## Calculated mean nearest-neighbour distance and work function of sheets that contain tin

The table below gives the mean nearest-neighbour distance and work function for 13 sheets that contain tin. All values were obtained from PBE calculations carried out in SIESTA 5.4.2.

```
crystal	mean nearest-neighbour distance (Å)	work function (eV)
GeSn2Te2Se4	2.761	5.280
Hf3SnSe8	2.707	5.795
WSnTe4	2.821	4.775
GeSnTe4	2.913	5.145
SnTe2	3.001	5.115
VSnS4	2.444	6.068
HfSnSe4	2.717	5.955
TaSn2SeS5	2.510	5.759
Nb2SnS6	2.527	5.531
TaSnS4	2.504	5.559
Nb3SnS8	2.506	5.527
GeSn2Te6	2.940	5.087
ZrHf2Sn3Se12	2.719	5.949
```

Values of the work function span the interval between 4.775 eV, found for WSnTe4, and 6.068 eV, found for VSnS4. In general, the work function decreases as the mean nearest-neighbour distance increases, so that a larger mean nearest-neighbour distance mostly goes with a smaller work function. This trend is not without exceptions. ZrHf2Sn3Se12 has a larger mean nearest-neighbour distance than Nb3SnS8 (2.719 Å against 2.506 Å), yet its work function is larger (5.949 eV against 5.527 eV). HfSnSe4 and TaSnS4 provide another counterexample, since HfSnSe4 combines the larger mean nearest-neighbour distance of the two (2.717 Å vs. 2.504 Å) with a work function that is larger than that of TaSnS4 (5.955 eV vs. 5.559 eV). For the 5 crystals that contain tellurium, we obtain a mean work function of 5.080 eV, while the rest average 5.768 eV.